The table lists 11 films that contain boron with their net spin moment per atom and work function. All values were calculated with PBEsol in VASP.

| crystal | crystal structure | film | net moment per atom (μB) | work function (eV) |
|---|---|---|---|---|
| Fe2B(100) | I4/mcm | 7.5 Å | 1.27 | 3.76 |
| MnFe3B4(001) | – | 8 Å, Mn at the surface | 0.89 | 4.69 |
| MnB(001) | Pnma | 8.1 Å | 0.77 | 4.90 |
| Mn5Fe3Os2B10(100) | – | 7 Å, Os at the surface | 0.76 | 5.08 |
| Co2B(101) | I4/mcm | 8.0 Å | 0.66 | 4.82 |
| Mn2AlB2(100) | Cmmm | 8.6 Å | 0.53 | 4.60 |
| NdB6(110) | Pm-3m | 5.8 Å | 0.52 | 5.03 |
| Fe5B3P2(001) | – | 7 Å, P at the surface | 0.52 | 4.98 |
| FeCoB2(100) | Pmn2_1 | 9.0 Å | 0.27 | 5.15 |
| Fe3B10P2(010) | – | 8 Å, P at the surface | 0.13 | 5.22 |
| CrB2(11-20) | – | 7 Å, Cr at the surface | 0.12 | 5.61 |

Among these crystals, the work function of CrB2(11-20) is largest, namely 5.61 eV. That of Fe2B(100) is smallest, namely 3.76 eV. Crystals with a larger net spin moment per atom tend to have a smaller work function. The rule is not strict. Compare MnB(001) and Mn2AlB2(100). The net spin moment per atom of MnB(001) is larger, at 0.77 μB against 0.53 μB. Yet its work function is larger: 4.90 eV against 4.60 eV.